The following values of maximum atomic spin moment and gap between filled and empty levels were obtained by calculation for 7 point defects in crystals that contain aluminium. All calculations used HSE06@PBE as implemented in GPAW 26.7.0. Before these calculations, the structures were relaxed with PBEsol, which is not the method used here.

| crystal | crystal structure | defect | max. spin moment of an atom (μB) | gap between filled and empty levels (eV) |
|---|---|---|---|---|
| AlCl3 | – | 4.17% Se, sheet | 0.378 | 2.345 |
| MgZnAl4O8 | F-43m | 3.12% N | 0.240 | 2.196 |
| La3Al3N2O6 | Cm | La vacancy (next to 1 N and 3 O), cell of 27 atoms | 0.494 | 1.469 |
| Al2O3 | R-3c | Pb-doped, cell of 40 atoms | 0.253 | 1.129 |
| GaAlN2 | Pmc2_1 | Al vacancy, cell of 31 atoms | 0.228 | 0.976 |
| AlN | wurtzite | N vacancy, cell of 47 atoms | 0.109 | 0.872 |
| Al4As3P | P-43m | As interstitial, cell of 65 atoms | 0.224 | 0.821 |

The largest gap between filled and empty levels in the table is that of AlCl3 with 4.17% Se, at 2.345 eV, and the smallest is that of the As interstitial in Al4As3P, at 0.821 eV. As a tendency, the crystals whose gap between filled and empty levels is larger also show a larger maximum atomic spin moment. One departure from this concerns AlCl3 with 4.17% Se and the La vacancy in La3Al3N2O6. Although the gap between filled and empty levels of AlCl3 with 4.17% Se is larger, at 2.345 eV against 1.469 eV, its maximum atomic spin moment is smaller, at 0.378 μB against 0.494 μB.